### Lattice parameter a and density for crystals of space group P3m1 that contain phosphorus

Calculated values (PBE, Quantum ESPRESSO) of the lattice parameter a and density are tabulated for 9 crystals of space group P3m1 that contain phosphorus.

```
crystal      a (Å)  density (g/cm³)
Al2GaP3     3.8937             2.87
Al3Ga3SbP5  3.9614             3.53
BSbP2       3.4373             4.01
AlGaSbP     4.1337             4.11
Al3Ga3PN5   3.2679             4.33
CdGePN      3.7117             5.10
InBAsP      3.1920             5.17
InBSbP      3.2807             5.56
Ru2Mo2P3C   3.2158             7.81
```

The lattice parameter a of AlGaSbP, 4.1337 Å, is the largest lattice parameter a in the table. At the other end stands InBAsP with 3.1920 Å. A higher density tends to go with a smaller lattice parameter a, though not in every case. AlGaSbP and Al2GaP3 run against this. AlGaSbP has the higher density (4.11 g/cm³ against 2.87 g/cm³), but its lattice parameter a, 4.1337 Å, is larger than the 3.8937 Å of Al2GaP3.

Densities from PBE are usually slightly too low, because the calculated volumes are slightly larger than measured. It is not shown by these calculations that all of the crystals can be made. Some exist only on paper.